## Maximum shift of a host atom and density of states near the Fermi level for hafnium vacancies in crystals that contain tellurium

We calculated the maximum shift of a host atom and density of states near the Fermi level of 7 hafnium vacancies in crystals that contain tellurium with r2SCAN+D3(BJ), using VASP 6.6.1, and the results are listed below.

```json
[
  {"crystal": "HfTaTe4", "crystal structure": "P-3m1", "defect": "Hf vacancy, cell of 23 atoms", "max. shift of a host atom (Å)": 0.05, "DOS within 0.4 eV of the Fermi level (states/eV per atom)": 0.6},
  {"crystal": "HfTe2", "crystal structure": "CdI2 type", "defect": "Hf vacancy, cell of 26 atoms", "max. shift of a host atom (Å)": 0.05, "DOS within 0.4 eV of the Fermi level (states/eV per atom)": 0.4},
  {"crystal": "HfSiTe", "crystal structure": "P4/nmm", "defect": "Hf vacancy, cell of 23 atoms", "max. shift of a host atom (Å)": 0.07, "DOS within 0.4 eV of the Fermi level (states/eV per atom)": 0.3},
  {"crystal": "HfPtTe2Se2", "crystal structure": "P3m1", "defect": "Hf vacancy, cell of 23 atoms", "max. shift of a host atom (Å)": 0.37, "DOS within 0.4 eV of the Fermi level (states/eV per atom)": 0.3},
  {"crystal": "Hf4TeSe7", "crystal structure": "P3m1", "defect": "Hf vacancy (site 4 of 4), cell of 35 atoms", "max. shift of a host atom (Å)": 0.20, "DOS within 0.4 eV of the Fermi level (states/eV per atom)": 0.3},
  {"crystal": "HfTeSe", "crystal structure": "P3m1", "defect": "Hf vacancy, cell of 26 atoms", "max. shift of a host atom (Å)": 0.49, "DOS within 0.4 eV of the Fermi level (states/eV per atom)": 0.2},
  {"crystal": "ZrHfTeSe3", "crystal structure": "P3m1", "defect": "Hf vacancy, cell of 23 atoms", "max. shift of a host atom (Å)": 0.44, "DOS within 0.4 eV of the Fermi level (states/eV per atom)": 0.2}
]
```

If you compare pairs of crystals, the one with the higher density of states near the Fermi level mostly has the smaller maximum shift of a host atom. The 4 crystals that contain selenium have a mean maximum shift of a host atom of 0.38 Å. For the others the mean is 0.06 Å.